## Calculated minimum direct gap and formation energy of crystals of space group R3m that contain selenium

This table gives calculated values of minimum direct gap and formation energy for 6 crystals of space group R3m that contain selenium. The calculations were done with SCAN+rVV10 in VASP 6.6.1.

| crystal | minimum direct gap (eV) | formation energy (eV/atom) |
|---|---|---|
| YInSeS | 2.426 | -1.56 |
| ScInSeS | 1.669 | -1.43 |
| MgCd3Se2S2 | 1.267 | -0.93 |
| InBiSe3 | 0.972 | -0.45 |
| CdSnPb2Se4 | 0.469 | -0.51 |
| MgGaInSe4 | 0.219 | -0.76 |

Of the crystals in the table, InBiSe3 has the highest formation energy, at -0.45 eV/atom, and YInSeS has the lowest, at -1.56 eV/atom. Broadly speaking, where the formation energy is higher, the minimum direct gap is smaller. Not every pair follows this. The minimum direct gap of InBiSe3 (0.972 eV) is larger than that of MgGaInSe4 (0.219 eV), even though InBiSe3 has a higher formation energy, -0.45 eV/atom against -0.76 eV/atom.

Bear in mind that these calculations cannot show whether every one of these crystals can be made. Some of them exist only on paper.